Calculated shear modulus, minimum optical phonon frequency, transverse speed of sound and mean nearest-neighbour distance of crystals that contain iron

Below are the shear modulus, minimum optical phonon frequency, transverse speed of sound and mean nearest-neighbour distance for 13 crystals that contain iron. I obtained every value from MEAM calculations run in LAMMPS 22 Jul 2025.

| crystal | structure | shear modulus (GPa) | min. optical phonon at Γ (cm⁻¹) | transverse speed of sound (km/s) | mean nearest-neighbour distance (Å) |
|---|---|---|---|---|---|
| MnFe4Co3 | Pm | 65.34 | 64 | 2.83 | 2.40 |
| FeCo2Ni | Pmm2 | 80.78 | 123 | 3.07 | 2.47 |
| MnFe2 | Fmmm | 74.23 | 102 | 3.09 | 2.48 |
| FeCoNi6 | Pmm2 | 84.52 | 149 | 3.12 | 2.48 |
| MnFeNi6 | Pmm2 | 74.57 | 140 | 2.96 | 2.48 |
| MnFe2Ni9 | P-3m1 | 82.37 | 133 | 3.11 | 2.50 |
| FeCo4Ni3 | P-4m2 | 84.72 | 146 | 3.12 | 2.50 |
| MnFe2Co2Ni7 | P-4m2 | 85.45 | 101 | 3.16 | 2.50 |
| MnFeCo2Ni4 | C2/m | 80.53 | 134 | 3.07 | 2.51 |
| Fe2CoNi | Imm2 | 71.07 | 139 | 2.92 | 2.52 |
| MnFeNi6 | Fm-3m | 75.20 | 135 | 2.97 | 2.52 |
| MnFeNi2 | I-4m2 | 60.96 | 183 | 2.73 | 2.53 |
| FePd3 | I4/mmm | 45.23 | 127 | 2.03 | 2.71 |

Among these results, FePd3 has the lowest transverse speed of sound (2.03 km/s) and MnFe2Co2Ni7 the highest transverse speed of sound (3.16 km/s). As far as I can see, the shear modulus tends to follow the transverse speed of sound: where the transverse speed of sound is higher, the shear modulus is usually higher too. The trend does not hold for MnFe2 and MnFeNi6 (Fm-3m). Although the transverse speed of sound of MnFe2 is higher (3.09 km/s compared with 2.97 km/s), its shear modulus of 74.23 GPa is lower than the 75.20 GPa of MnFeNi6 (Fm-3m).